**Crystals that contain vanadium: calculated mean nearest-neighbour distance, density and density of states near the Fermi level**

Using VASP with r2SCAN, we calculated the mean nearest-neighbour distance, density and density of states near the Fermi level of 16 crystals that contain vanadium, and the results are collected in the table. Only the formula is needed for the mean atomic mass, so it is not a result of the calculations.

```
crystal,structure,mean nearest-neighbour distance (Å),density (g/cm³),DOS within 0.2 eV of the Fermi level (states/eV per atom),mean atomic mass (u)
VMn3,Cu3Au type,2.5086,8.0,1.40,54
V7Ru,I4/mmm,2.5540,7.2,1.09,57
VAl2,P6/mmm,2.5574,4.0,0.91,35
VCl2,fluorite,2.6962,3.4,0.86,41
VWN,Cm,2.0103,12.1,0.70,83
VRh2Sn,I4/mmm,2.7347,10.2,0.69,94
Ti2V2PdSi3,Pmmm,2.5553,5.9,0.66,49
V2GeC,P6_3/mmc,2.1784,6.6,0.60,47
VGaSe2,R-3m,2.5722,5.5,0.56,70
LaVO3,R-3c,2.0766,6.6,0.53,48
TiNbV2Si4,Pmm2,2.5529,5.2,0.50,44
VAg8,I4/mmm,2.8884,9.8,0.49,102
TiTa2VSi4,Pmm2,2.5834,8.0,0.40,72
TiNbVSi6,P2,2.5165,4.8,0.28,40
VW2Si5Ge,I4mm,2.5769,8.7,0.25,70
Ca2ScVO6,P4/mmm,2.0477,3.8,0.09,27
```

At 12.1 g/cm³, the density of VWN is the highest listed. VCl2 sits at the other end with 3.4 g/cm³. Across the table, mean atomic mass mostly increases along with density, so a higher density tends to mean a higher mean atomic mass.

For VMn3 (density 8.0 g/cm³, mean atomic mass 54 u) and VGaSe2 (density 5.5 g/cm³, mean atomic mass 70 u), the tendency fails: the higher density belongs to VMn3, yet its mean atomic mass is lower. Volume per atom explains why VGaSe2 is less dense than VMn3 although its atoms are heavier: 20.980 Å³ against 11.163 Å³. Density is mean atomic mass divided by this volume.